# Results for films with (11-20) faces: work function and density of states near the Fermi level

The table lists 15 films with (11-20) faces with their work function and density of states near the Fermi level. All values were calculated with PBE in CP2K. Before these calculations, all structures were relaxed with LDA.

```
crystal         crystal structure   film  work function (eV)  DOS within 0.2 eV of the Fermi level (states/eV per atom)
Au2PtIr(11-20)              P-6m2  5.5 Å                5.27                                                      0.974
VMoN2(11-20)             P6_3/mmc  5.6 Å                3.88                                                      0.857
NiSnSb2(11-20)                R3m  6.3 Å                4.44                                                      0.729
RuWN2(11-20)                 P3m1  5.6 Å                4.25                                                      0.653
MoN(11-20)               P6_3/mmc  7.0 Å                4.30                                                      0.591
YTaC2(11-20)                 R-3m  4.9 Å                3.50                                                      0.497
CoNiSi4(11-20)               R-3m  3.7 Å                4.77                                                      0.487
HfTaN2(11-20)               P-6m2  9.0 Å                4.05                                                      0.465
AuSn(11-20)             NiAs type  4.3 Å                4.06                                                      0.439
CrCuSe2(11-20)                R3m  5.5 Å                4.76                                                      0.407
Al6NiRu(11-20)              P-6m2  4.2 Å                4.51                                                      0.368
Ti2CN(11-20)                 R-3m  7.5 Å                3.45                                                      0.364
CdSnTe2(11-20)               R-3m  6.5 Å                4.48                                                      0.330
ZnCu3(11-20)                 R-3m  7.6 Å                4.26                                                      0.294
Si2GeC(11-20)                P3m1  5.1 Å                4.70                                                      0.249
```

- At the top of the range lies Au2PtIr(11-20), with a density of states near the Fermi level of 0.974 states/eV per atom. At the bottom lies Si2GeC(11-20), with 0.249 states/eV per atom.
- The table gives no sign of a clear link between the work function and the density of states near the Fermi level.
- Take MoN(11-20), with a work function of 4.30 eV, and ZnCu3(11-20), with 4.26 eV. The two are close. The density of states near the Fermi level, at 0.591 states/eV per atom and 0.294 states/eV per atom, is not.